Below are volume per atom, longitudinal speed of sound and elastic constant C44 of 19 crystals of space group R3 that contain oxygen. We calculated them with MACE at the MACE-MPA-0+D3(BJ) level.

| crystal | volume per atom (Å³) | longitudinal speed of sound (km/s) | C44 (GPa) |
|---|---|---|---|
| ScAl3O6 | 9.26 | 9.6 | 112.44 |
| Al3InO6 | 9.52 | 8.5 | 106.21 |
| HfZnCdGeO6 | 11.18 | 6.3 | 85.01 |
| LuAlGa2O6 | 10.21 | 6.5 | 81.08 |
| NaLiTa2O6 | 11.40 | 5.7 | 78.30 |
| Mg2TiGeO6 | 10.11 | 8.1 | 77.02 |
| AlIn3O6 | 11.68 | 6.5 | 76.50 |
| Sc2GaInO6 | 11.54 | 7.1 | 71.21 |
| Lu2GaInO6 | 12.32 | 5.5 | 70.31 |
| Mg3ZnSi2Sn2O12 | 10.19 | 7.2 | 53.57 |
| ScAlBi2O6 | 12.50 | 5.0 | 52.89 |
| MgZnSn2O6 | 11.55 | 6.3 | 51.55 |
| LaGaIn2O6 | 12.82 | 5.5 | 50.50 |
| LaGaBi2O6 | 14.88 | 4.4 | 38.06 |
| ScBi3O6 | 15.24 | 4.0 | 32.75 |
| TiZn2GeO6 | 10.30 | 6.5 | 30.81 |
| CsCdP3O6 | 17.58 | 3.8 | 20.99 |
| CsCdAs3O6 | 20.34 | 2.6 | 12.79 |
| RbLiNb2O6 | 16.08 | 4.1 | 11.46 |

ScAl3O6 has the highest elastic constant C44 here (112.44 GPa). RbLiNb2O6 has the lowest (11.46 GPa). In this table, the elastic constant C44 tends to drop as the volume per atom rises. An example against the trend: Lu2GaInO6 has a volume per atom of 12.32 Å³, TiZn2GeO6 one of 10.30 Å³. The elastic constant C44 of Lu2GaInO6 is 70.31 GPa, which is higher than 30.81 GPa for TiZn2GeO6. Likewise, NaLiTa2O6 and Mg3ZnSi2Sn2O12 do not follow the tendency. The volume per atom is larger for NaLiTa2O6 (11.40 Å³) than for Mg3ZnSi2Sn2O12 (10.19 Å³). The elastic constant C44 of NaLiTa2O6 is nonetheless higher (78.30 GPa vs. 53.57 GPa). Among the entries, 5 contain aluminium. Their elastic constant C44 averages 85.82 GPa, while the other crystals average 48.88 GPa.